**Computed minimum direct gaps for crystals of space group R3m**

The table lists the minimum direct gaps of 14 crystals of space group R3m, calculated with MS2 in GPAW. The structures had been relaxed with PBEsol before these calculations. The mean atomic mass is not a calculated result but follows from the chemical formula.

```
crystal     mean atomic mass (u)  minimum direct gap (eV)
In2AsP                        84                      0.4
YScN2                         40                      2.5
GaAlAs2                       62                      1.3
MgPbSeS                       86                      1.4
ZnBeTeSe                      70                      1.9
ZrGe2SnO6                     45                      3.0
Hf2NiPtSn2                   141                      1.1
GaAlP2                        40                      2.4
Al2AsP                        40                      2.6
Ga2AsP                        61                      1.5
GeSnTeS                       88                      0.2
Cd2SeS                        84                      1.0
GaInSbP                       84                      0.4
AgAuI2                       140                      0.4
```

Of all entries, ZrGe2SnO6 has the largest minimum direct gap, at 3.0 eV, and GeSnTeS the smallest minimum direct gap, at 0.2 eV. Crystals with a higher mean atomic mass tend to have a smaller minimum direct gap. Hf2NiPtSn2 runs against this trend: its mean atomic mass is higher than that of In2AsP (141 u against 84 u), yet its minimum direct gap is larger (1.1 eV against 0.4 eV). The minimum direct gap decreases steadily down the group: Al2AsP 2.6 eV, Ga2AsP 1.5 eV, In2AsP 0.4 eV.